## Crystals that contain oxygen: density, maximum atomic spin moment, band gap and volume per atom

Here are 11 crystals that contain oxygen. Their density, maximum atomic spin moment, band gap and volume per atom were calculated with PBE+U in SIESTA.

| crystal | density (g/cm³) | max. spin moment of an atom (μB) | band gap (eV) | volume per atom (Å³) |
|---|---|---|---|---|
| CuPb2H4BrClO4 (P4mm) | 5.33 | 0.68 | 1.408 | 15.849 |
| NiO (R-3m) | 6.54 | 1.67 | 2.840 | 9.476 |
| CuPb2H4Br2O4 (P4mm) | 5.53 | 0.67 | 1.460 | 16.293 |
| MnSO4 (Cmcm) | 3.40 | 4.70 | 3.613 | 12.309 |
| BaSrVSnO6 (P3m1) | 5.25 | 0.97 | 1.828 | 15.514 |
| Mn2P2O7 (C2/m) | 3.59 | 4.71 | 3.370 | 11.938 |
| CuSeO4 (Cmcm) | 4.53 | 0.73 | 0.247 | 12.631 |
| FeSO4 (Cmcm) | 3.58 | 3.71 | 2.414 | 11.753 |
| NaMnO2 (P-1) | 4.02 | 3.81 | 1.884 | 11.365 |
| V2Mn2O7 (C2/m) | 3.65 | 4.63 | 1.677 | 13.403 |
| CuPb2H4Cl2O4 (P4mm) | 5.21 | 0.68 | 1.638 | 15.135 |

The largest maximum atomic spin moment belongs to Mn2P2O7 (4.71 μB) and the smallest to CuPb2H4Br2O4 (0.67 μB). Crystals with a larger band gap mostly have a larger maximum atomic spin moment too. NiO and V2Mn2O7 go against this: NiO has the larger band gap (2.840 eV vs 1.677 eV), yet its maximum atomic spin moment is smaller (1.67 μB vs 4.63 μB). For the 4 entries that contain manganese, the maximum atomic spin moment averages 4.46 μB. The remaining ones average 1.30 μB.